### The bulk modulus, shear modulus and elastic constant C11 of crystals with the Heusler structure

This table gives 11 crystals with the Heusler structure and their bulk modulus, shear modulus and elastic constant C11. All values come from vdW-DF-cx calculations run in SIESTA 5.4.2.

\begin{tabular}{lrrr}
\hline
crystal & bulk modulus (GPa) & shear modulus (GPa) & C11 (GPa) \\
\hline
Zn2AgAu & 149.8 & 40 & 163.05 \\
Ni2AgSn & 149.7 & 36 & 160.19 \\
LuTlCu2 & 107.3 & 45 & 139.02 \\
LiIn2Ir & 111.6 & 39 & 131.30 \\
Cd2AgAu & 111.5 & 27 & 118.87 \\
LiIn2Rh & 94.0 & 38 & 115.61 \\
LiIn2Pt & 87.0 & 30 & 101.71 \\
LiLuCu2 & 77.7 & 13 & 91.97 \\
NaLi2P & 37.6 & 28 & 69.80 \\
Li2AgAu & 57.6 & 23 & 69.57 \\
NaLi2As & 31.2 & 23 & 59.26 \\
\hline
\end{tabular}

The table shows a tendency. The higher the bulk modulus, the higher the elastic constant C11, in most cases. Compare LiIn2Ir and LuTlCu2. The bulk modulus is 111.6 GPa for LiIn2Ir and 107.3 GPa for LuTlCu2. The elastic constant C11 is 131.30 GPa for LiIn2Ir and 139.02 GPa for LuTlCu2. So LiIn2Ir has the higher bulk modulus but the lower elastic constant C11. The lowest elastic constant C11 is found for NaLi2As, with 59.26 GPa. The highest is found for Zn2AgAu, with 163.05 GPa. The mean elastic constant C11 is 91.32 GPa for the 7 crystals that contain lithium. It is 145.28 GPa for the rest.